## Calculated electron affinity and band gap of films with (110) faces

The table below lists the electron affinity and band gap of 8 films with (110) faces, all calculated with PBEsol in VASP. Structural relaxation had already been done with LDA, and the calculations use those structures.

```json
[
  {"crystal": "SrF2(110)", "crystal structure": "fluorite", "film": "6.0 Å", "electron affinity (eV)": 0.9, "band gap (eV)": 5.37},
  {"crystal": "RbKCl2(110)", "crystal structure": "P4/mmm", "film": "9.4 Å", "electron affinity (eV)": 1.1, "band gap (eV)": 4.96},
  {"crystal": "ZrO2(110)", "crystal structure": "I4_1/amd", "film": "7.0 Å", "electron affinity (eV)": 2.5, "band gap (eV)": 3.33},
  {"crystal": "AlAgTe2(110)", "crystal structure": "I-42d", "film": "13.2 Å", "electron affinity (eV)": 3.9, "band gap (eV)": 1.39},
  {"crystal": "GaAs(110)", "crystal structure": "Pa-3", "film": "12.2 Å", "electron affinity (eV)": 4.4, "band gap (eV)": 0.21},
  {"crystal": "ZnGeAs2(110)", "crystal structure": "–", "film": "8 Å, As at the surface", "electron affinity (eV)": 4.6, "band gap (eV)": 0.32},
  {"crystal": "Zn2Ge2As3P(110)", "crystal structure": "–", "film": "8 Å, P at the surface", "electron affinity (eV)": 4.6, "band gap (eV)": 0.40},
  {"crystal": "TiO2(110)", "crystal structure": "rutile", "film": "9.6 Å", "electron affinity (eV)": 6.0, "band gap (eV)": 1.44}
]
```

Of all the entries, SrF2(110) reaches the largest band gap and GaAs(110) the smallest band gap, at 5.37 eV and 0.21 eV respectively. On the whole, a larger band gap goes with a smaller electron affinity in this table.

For TiO2(110) and GaAs(110) the tendency does not hold. With 1.44 eV, the band gap of TiO2(110) is larger than the 0.21 eV of GaAs(110), yet its electron affinity, 6.0 eV, is larger than 4.4 eV. The 3 crystals that contain arsenic have a mean band gap of 0.31 eV, the others one of 3.30 eV.